Listed here are 11 crystals with the wurtzite structure together with their lattice parameter a, bulk modulus and elastic constant C13, which were computed with WC using GPAW 26.7.0.

| crystal | a (Å) | bulk modulus (GPa) | C13 (GPa) |
|---|---|---|---|
| GaAs | 4.0104 | 70.90 | 32.04 |
| GaP | 3.8649 | 87.08 | 40.79 |
| CdTe | 4.5728 | 41.88 | 28.26 |
| AlP | 3.8630 | 87.24 | 46.22 |
| InAs | 4.2898 | 56.75 | 31.79 |
| InP | 4.1427 | 67.94 | 37.70 |
| MgTe | 4.5599 | 36.51 | 26.61 |
| HgTe | 4.6041 | 41.52 | 27.42 |
| AlAs | 4.0094 | 72.63 | 36.82 |
| BP | 3.1822 | 170.30 | 28.57 |
| ZnTe | 4.2714 | 50.94 | 27.74 |

At one end of the range stands AlP, whose elastic constant C13 of 46.22 GPa is the highest in the table, and at the other end MgTe, with 26.61 GPa. The elastic constant C13 and the bulk modulus tend to rise together: where the elastic constant C13 is higher, the bulk modulus is mostly higher too. This is not without exceptions. InP, whose elastic constant C13 of 37.70 GPa is higher than that of BP (28.57 GPa), has a bulk modulus of 67.94 GPa, which is lower than the 170.30 GPa of BP. CdTe and BP nearly match in elastic constant C13, at 28.26 GPa and 28.57 GPa, but not in bulk modulus, where they give 41.88 GPa and 170.30 GPa.